Using SIESTA 5.4.2 at the LDA level, we calculated the band gap and mean nearest-neighbour distance of 16 crystals that contain scandium. The results are tabulated below.

```json
[
  {"crystal": "NaScZn4N4", "structure": "P2/m", "band gap (eV)": 1.2, "mean nearest-neighbour distance (Å)": 2.053},
  {"crystal": "Y3Sc2In3N8", "structure": "Cm", "band gap (eV)": 1.0, "mean nearest-neighbour distance (Å)": 2.292},
  {"crystal": "Sc3InN", "structure": "Pm-3m", "band gap (eV)": 0.0, "mean nearest-neighbour distance (Å)": 2.371},
  {"crystal": "ScHfCu2", "structure": "P4/mmm", "band gap (eV)": 0.0, "mean nearest-neighbour distance (Å)": 2.720},
  {"crystal": "Sc2ZrRu3P3", "structure": "Amm2", "band gap (eV)": 0.0, "mean nearest-neighbour distance (Å)": 2.501},
  {"crystal": "ScInSi2O7", "structure": "C2", "band gap (eV)": 3.6, "mean nearest-neighbour distance (Å)": 1.710},
  {"crystal": "Y3Sc2Al3N8", "structure": "Cm", "band gap (eV)": 1.2, "mean nearest-neighbour distance (Å)": 2.010},
  {"crystal": "Y3Sc2Ga3N8", "structure": "Cm", "band gap (eV)": 1.4, "mean nearest-neighbour distance (Å)": 2.039},
  {"crystal": "ScAl3N4", "structure": "Cm", "band gap (eV)": 3.9, "mean nearest-neighbour distance (Å)": 1.897},
  {"crystal": "ScAl2GaN4", "structure": "Cm", "band gap (eV)": 3.3, "mean nearest-neighbour distance (Å)": 1.909},
  {"crystal": "ScGaSb2", "structure": "P3m1", "band gap (eV)": 0.5, "mean nearest-neighbour distance (Å)": 2.685},
  {"crystal": "ScAlAs2", "structure": "P4/mmm", "band gap (eV)": 0.0, "mean nearest-neighbour distance (Å)": 2.645},
  {"crystal": "ScHfW2Mo2", "structure": "Imm2", "band gap (eV)": 0.0, "mean nearest-neighbour distance (Å)": 2.784},
  {"crystal": "ScGeSbTe4", "structure": "R3m", "band gap (eV)": 0.0, "mean nearest-neighbour distance (Å)": 2.884},
  {"crystal": "ScAlGa2Se6", "structure": "R3", "band gap (eV)": 0.7, "mean nearest-neighbour distance (Å)": 2.519},
  {"crystal": "ScIn3N4", "structure": "P3m1", "band gap (eV)": 0.7, "mean nearest-neighbour distance (Å)": 2.120}
]
```

As a rule, though not in every case, the mean nearest-neighbour distance is smaller where the band gap is larger. For ScGaSb2 and Sc3InN the pattern is reversed: ScGaSb2 has the larger band gap (0.5 eV vs 0.0 eV) but the larger mean nearest-neighbour distance (2.685 Å vs 2.371 Å). In the series Y3Sc2Al3N8 2.010 Å, Y3Sc2Ga3N8 2.039 Å, Y3Sc2In3N8 2.292 Å, where only one element changes down a group, the mean nearest-neighbour distance rises at every step.